Results for point defects in crystals that contain caesium: maximum shift of a host atom and outward shift of the neighbours

Below are the maximum shift of a host atom and outward shift of the neighbours of 7 point defects in crystals that contain caesium, all calculated with PBEsol in VASP.

| crystal | crystal structure | defect | max. shift of a host atom (Å) | mean outward shift of neighbours (Å) |
|---|---|---|---|---|
| CsKMnH6 | F-43m | K vacancy, cell of 35 atoms | 0.42 | 0.4 |
| Cs2RbAgF6 | Fm-3m | Ag vacancy, cell of 39 atoms | 0.50 | 0.1 |
| CsAuSe | Cmcm | Au vacancy, cell of 23 atoms | 0.35 | 0.1 |
| Cs5Br2Cl3 | Cmmm | Br-on-Cl antisite (site 2 of 2), cell of 30 atoms | 0.05 | 0.0 |
| CsAuCl3 | I4/mmm | Cs vacancy, cell of 29 atoms | 0.13 | 0.0 |
| Cs2LiInCl6 | Fm-3m | Cs vacancy, cell of 29 atoms | 0.13 | 0.0 |
| CsRbI2 | P4/mmm | I vacancy, cell of 31 atoms | 0.07 | 0.0 |

Where the outward shift of the neighbours is larger, the maximum shift of a host atom tends to be larger too. The K vacancy in CsKMnH6 and the Ag vacancy in Cs2RbAgF6 go the other way. The outward shift of the neighbours is 0.4 Å for the K vacancy in CsKMnH6 and 0.1 Å for the Ag vacancy in Cs2RbAgF6, so larger for the K vacancy in CsKMnH6, but the maximum shift of a host atom of the K vacancy in CsKMnH6 is smaller, 0.42 Å against 0.50 Å. A mean maximum shift of a host atom of 0.10 Å holds for the 3 crystals that contain chlorine, compared with 0.33 Å for the others.